**Point defects in crystals that contain titanium, change in volume per atom, distance to the site's neighbours and substitution energy**

Table of change in volume per atom, distance to the site's neighbours and substitution energy, calculated with SevenNet-l3i5 in SevenNet, covering 8 point defects in crystals that contain titanium.

| crystal | crystal structure | defect | change in volume (%) | mean distance to neighbours (Å) | substitution energy (eV) |
|---|---|---|---|---|---|
| TiAl3 | I4/mmm | Hf-doped, cell of 36 atoms | 1.02 | 2.888 | 0.159 |
| TiN | rock salt | Cl-doped, cell of 32 atoms | 3.49 | 2.346 | 3.626 |
| ZrHfTi2O8 | Pmm2 | F-doped, cell of 24 atoms | 1.17 | 2.257 | -0.162 |
| ZrHfTiN3 | Imm2 | C-doped, cell of 30 atoms | 0.51 | 2.232 | 1.371 |
| Sr2ZrTiO6 | I4/m | Y-doped, cell of 40 atoms | 1.56 | 2.230 | 1.900 |
| TiC | rock salt | O-doped, cell of 32 atoms | -0.54 | 2.206 | -4.489 |
| TiMoN2 | P6_3/mmc | Mn-doped, cell of 32 atoms | -0.52 | 2.105 | 2.356 |
| ZrTiO4 | C2/m | N-doped, cell of 36 atoms | 0.40 | 1.992 | 4.708 |

Hf-doped TiAl3 has the largest distance to the site's neighbours, at 2.888 Å. N-doped ZrTiO4 has the smallest, at 1.992 Å. The change in volume per atom broadly follows the distance to the site's neighbours: a larger distance to the site's neighbours usually comes with a larger change in volume per atom. Compare Hf-doped TiAl3 with Y-doped Sr2ZrTiO6: Hf-doped TiAl3 has the larger distance to the site's neighbours (2.888 Å against 2.230 Å) but the smaller change in volume per atom (1.02 % against 1.56 %). O-doped TiC and N-doped ZrTiO4 also go against the trend. O-doped TiC has the larger distance to the site's neighbours (2.206 Å against 1.992 Å), yet its change in volume per atom is smaller (-0.54 % against 0.40 %). Matching distance to the site's neighbours does not mean matching change in volume per atom here. Y-doped Sr2ZrTiO6 (2.230 Å) has a change in volume per atom of 1.56 %, O-doped TiC (2.206 Å) one of -0.54 %. Note on defects: neutral, and energies for atoms swapped with the pure elements.